We calculated the gap between filled and empty levels and defect formation energy of 9 selenium vacancies with PBEsol, using the unnamed plane-wave code. The results are given in the table.

| crystal | crystal structure | defect | gap between filled and empty levels (eV) | defect formation energy (eV) |
|---|---|---|---|---|
| MgZn4Se4S | R3m | Se vacancy (site 3 of 4), cell of 29 atoms | 1.556 | 3.5 |
| Ga2CdSe4 | I-4 | Se vacancy, +3% biaxial strain in the (001) plane, cell of 34 atoms | 1.449 | 2.4 |
| Ga2Se3 | I4_1md | Se vacancy (3-fold site), cell of 39 atoms | 1.430 | 1.0 |
| Cd4SeS3 | P3m1 | Se vacancy, cell of 31 atoms | 1.107 | 2.6 |
| ZnCd2TeSe2 | Cm | Se vacancy (next to 1 Cd and 3 Zn), cell of 35 atoms | 0.777 | 2.8 |
| MgHgTeSe | R3m | Se vacancy, cell of 27 atoms | 0.611 | 2.3 |
| HgCdSe2 | Cm | Se vacancy (site 4 of 6), cell of 23 atoms | 0.491 | 1.7 |
| MgZn6Te2Se5 | R3m | Se vacancy (site 5 of 5), cell of 41 atoms | 0.243 | 3.6 |
| GaCuHg2Se4 | I-42m | Se vacancy, cell of 31 atoms | 0.117 | 2.1 |

The gap between filled and empty levels ranges from 0.117 eV for the Se vacancy in GaCuHg2Se4 to 1.556 eV for the Se vacancy in MgZn4Se4S. The gap between filled and empty levels and the defect formation energy show no clear relation in this table. The Se vacancy in Ga2CdSe4 and the Se vacancy in Ga2Se3 have nearly the same gap between filled and empty levels, 1.449 eV and 1.430 eV. Their defect formation energies differ clearly, 2.4 eV against 1.0 eV. The defects are neutral. Their energies are for atoms exchanged with the pure elements.